# Fermi velocity, formation energy, transverse speed of sound and longitudinal speed of sound in crystals with the Heusler structure, calculated values

The table lists 7 crystals with the Heusler structure. For each crystal it gives the Fermi velocity, formation energy, transverse speed of sound and longitudinal speed of sound. All values were calculated with LDA in VASP 6.6.1.

```
crystal,mean Fermi velocity (×10⁵ m/s),formation energy (eV/atom),transverse speed of sound (km/s),longitudinal speed of sound (km/s)
Ti2MnCr,3.398,-0.0981,2.3,6.1
TiNbRu2,3.269,-0.4591,2.7,6.0
Ti2AlMo,3.151,-0.3292,2.8,6.2
AlOs2Mo,3.639,-0.1371,2.9,5.7
AlRu2Mo,2.609,-0.2953,3.2,6.5
MnCrAl2,3.203,-0.0412,3.8,7.1
MnCo2Si,3.960,-0.4260,3.9,7.3
```

The longitudinal speed of sound mostly grows with the transverse speed of sound. A few crystals may break this pattern. An exception: AlOs2Mo has a transverse speed of sound of 2.9 km/s, above the 2.3 km/s of Ti2MnCr. Its longitudinal speed of sound, 5.7 km/s, is lower than the 6.1 km/s of Ti2MnCr. The highest longitudinal speed of sound belongs to MnCo2Si, with 7.3 km/s. The lowest belongs to AlOs2Mo, with 5.7 km/s. The mean longitudinal speed of sound is 6.8 km/s for the 3 crystals that contain manganese. It is 6.1 km/s for the others.